For 15 crystals of the WC type, we calculated the density of states near the Fermi level, mean nearest-neighbour distance and lattice parameter c with LAK in VASP 6.6.1, and the results are gathered in the table below. The mean atomic mass is simply worked out from the formula, so it is not a result of the calculations.

| crystal | DOS within 0.2 eV of the Fermi level (states/eV per atom) | mean nearest-neighbour distance (Å) | c (Å) | mean atomic mass (u) |
|---|---|---|---|---|
| LuHf | 1.10 | 3.30 | 5.328 | 177 |
| ZrHf | 0.68 | 3.21 | 5.177 | 135 |
| HfGa | 0.95 | 2.94 | 4.576 | 124 |
| TaAl | 0.39 | 2.88 | 4.645 | 104 |
| ZrSe | 0.09 | 2.78 | 3.669 | 85 |
| PtRu | 1.40 | 2.75 | 4.441 | 148 |
| HfSe | 0.07 | 2.74 | 3.640 | 129 |
| TiSe | 0.19 | 2.63 | 3.414 | 63 |
| HfS | 0.06 | 2.62 | 3.466 | 105 |
| BeAl | 0.36 | 2.55 | 4.070 | 18 |
| MoP | 0.37 | 2.47 | 3.206 | 63 |
| WP | 0.36 | 2.47 | 3.202 | 107 |
| FeCo | 1.77 | 2.43 | 3.940 | 57 |
| NbN | 0.06 | 2.27 | 2.929 | 53 |
| TaN | 0.02 | 2.25 | 2.917 | 97 |

FeCo has the highest density of states near the Fermi level of the table, 1.77 states/eV per atom. At the other end is TaN, with 0.02 states/eV per atom. Crystals with a higher density of states near the Fermi level mostly have a larger lattice parameter c as well, although this is a tendency rather than a strict rule. An exception appears with MoP and ZrSe. The lattice parameter c of MoP is smaller (3.206 Å, against 3.669 Å for ZrSe), even though MoP has the higher density of states near the Fermi level (0.37 states/eV per atom, against 0.09 states/eV per atom). Consider TiSe 0.19 states/eV per atom, ZrSe 0.09 states/eV per atom, HfSe 0.07 states/eV per atom. Here a single element is replaced by the one below it in the same group, and each time the density of states near the Fermi level decreases. The 3 crystals that contain selenium have a mean density of states near the Fermi level of 0.12 states/eV per atom, while the others have a mean of 0.63 states/eV per atom.